Calculated volume per atom and density of states near the Fermi level for crystals of space group R-3m

Listed here are 10 crystals of space group R-3m with their volume per atom and density of states near the Fermi level, as calculated with LDA in CP2K. Mean atomic masses are taken from the formula of each crystal. They are not calculated results.

```
crystal	mean atomic mass (u)	volume per atom (Å³)	DOS within 0.2 eV of the Fermi level (states/eV per atom)
SnB3	38	11.49	0.226
VS2	38	16.05	0.672
Co3Ge2S2	55	12.92	0.635
MgSe2	61	24.38	0.117
Ni3Sn2S2	68	15.34	0.505
Y4GaSb	91	27.55	0.912
Cd4SnSe5	96	22.56	0.129
ZnGeTe2	98	23.73	0.306
GeSb2Te2Se2	104	26.09	0.120
Bi4TeSe3	150	28.02	0.538
```

I find no clear connection between density of states near the Fermi level and mean atomic mass among these crystals. The highest density of states near the Fermi level in the table belongs to Y4GaSb (0.912 states/eV per atom), the lowest to MgSe2 (0.117 states/eV per atom). Averaged over the 4 crystals that contain selenium, the density of states near the Fermi level comes to 0.226 states/eV per atom, against 0.543 states/eV per atom for the rest. LDA usually gives volumes slightly smaller than measured, and so densities slightly too high.